In the following table, 10 crystals that contain sulfur are compared by their density of states near the Fermi level and formation energy. These values come from calculations with r2SCAN in the unnamed code.

| crystal | structure | DOS within 0.2 eV of the Fermi level (states/eV per atom) | formation energy (eV/atom) |
|---|---|---|---|
| ZnHgTeS | P4/mmm | 0.30 | -0.1122 |
| Cd3SiS | P3m1 | 0.39 | 0.0563 |
| Zn3SiS | P3m1 | 0.15 | -0.1296 |
| VTl2CS | P-6m2 | 0.11 | 0.1314 |
| CoS | NiAs type | 0.56 | -0.3273 |
| RuS2 | rutile | 0.35 | -0.3969 |
| CaPdS2O | Cmcm | 0.43 | -1.0531 |
| TiS | NiAs type | 0.63 | -1.6133 |
| HfAgS2 | R3m | 0.37 | -1.0987 |
| TaS | NiAs type | 0.57 | -0.8106 |

Among these crystals, the formation energy is highest for VTl2CS (0.1314 eV/atom) and lowest for TiS (-1.6133 eV/atom). When the crystals are compared, those with a higher density of states near the Fermi level usually show a lower formation energy, though there may be exceptions. CoS and HfAgS2 go against this tendency. CoS has the higher density of states near the Fermi level of the two (0.56 states/eV per atom against 0.37 states/eV per atom), but its formation energy (-0.3273 eV/atom) is higher than that of HfAgS2 (-1.0987 eV/atom).